Computed band gap, electron affinity and ionisation energy of films with (11-20) faces

I ran TPSS calculations in VASP 6.6.1 for 7 films with (11-20) faces, and the table collects the resulting band gap, electron affinity and ionisation energy. Before these calculations, the structures had been relaxed with a different method, r2SCAN.

```
crystal            crystal structure   film  band gap (eV)  electron affinity (eV)  ionisation energy (eV)
GeSn2Te2Se(11-20)               P3m1  6.4 Å           0.61                     4.1                   4.750
TiSi3C4(11-20)                  P3m1  7.8 Å           0.84                     3.8                   4.597
CdPbTeS(11-20)                   R3m  8.4 Å           1.34                     3.6                   4.896
NaSnP(11-20)                  P6_3mc  9.8 Å           0.25                     3.5                   3.717
Zn3SeS2(11-20)                  P3m1  7.7 Å           2.49                     3.5                   5.950
LaSeF(11-20)                P6_3/mmc  8.4 Å           2.15                     2.8                   4.987
K2PtC2(11-20)                  P-3m1  7.6 Å           0.40                     2.1                   2.501
```

I could not see any consistent connection between the ionisation energies and the electron affinities in this set. With ionisation energies of 4.896 eV and 4.987 eV, CdPbTeS(11-20) and LaSeF(11-20) are very close in ionisation energy. Their electron affinities, 3.6 eV and 2.8 eV, are not. Looking at the electron affinity, the range runs from 2.1 eV for K2PtC2(11-20) up to 4.1 eV for GeSn2Te2Se(11-20).